Below are work function and density of states near the Fermi level of 17 films with (101) faces. None of the values is measured. They were computed in VASP with r2SCAN. The structures were relaxed beforehand with PBEsol.

| crystal | crystal structure | film | work function (eV) | DOS within 0.2 eV of the Fermi level (states/eV per atom) |
|---|---|---|---|---|
| La2BiO2(101) | I4/mmm | 11.6 Å | 1.49 | 0.116 |
| YB2C2(101) | P4/mbm | 10.2 Å | 3.43 | 0.184 |
| Zr2Ni(101) | I4/mcm | 6.0 Å | 3.55 | 1.050 |
| Nb4CoSi(101) | P4/mcc | 5.8 Å | 4.01 | 0.949 |
| BaRh2As2(101) | I4/mmm | 11.5 Å | 4.09 | 0.464 |
| VSb2(101) | I4/mcm | 4.2 Å | 4.19 | 0.824 |
| CsFe2As2(101) | I4/mmm | 3.6 Å | 4.23 | 0.646 |
| Al4CuPt(101) | P4/mmm | 6.7 Å | 4.29 | 0.316 |
| FeSn2(101) | I4/mcm | 4.1 Å | 4.31 | 0.608 |
| Ti3Pd2Bi(101) | – | 12 Å, Bi at the surface | 4.40 | 0.725 |
| TlNi2TeS(101) | – | 7 Å, Te at the surface | 4.41 | 0.971 |
| SrCo2P2(101) | I4/mmm | 10.6 Å | 4.43 | 0.543 |
| NiRuSi3Ge(101) | – | 13 Å, Ge at the surface | 4.62 | 0.272 |
| W3Si4As2(101) | – | 9 Å, As at the surface | 4.65 | 0.240 |
| SrCu2As2(101) | I4/mmm | 11.6 Å | 4.79 | 0.329 |
| WSi2(101) | I4/mmm | 5.9 Å | 5.03 | 0.595 |
| TlCu2S2(101) | I4/mmm | 3.6 Å | 5.25 | 0.284 |

For density of states near the Fermi level, Zr2Ni(101) leads with 1.050 states/eV per atom. La2BiO2(101) comes last with 0.116 states/eV per atom. There is no clear pattern between the density of states near the Fermi level and the work function in this data. Mean density of states near the Fermi level: 0.764 states/eV per atom for the 3 crystals that contain nickel, 0.487 states/eV per atom for all others.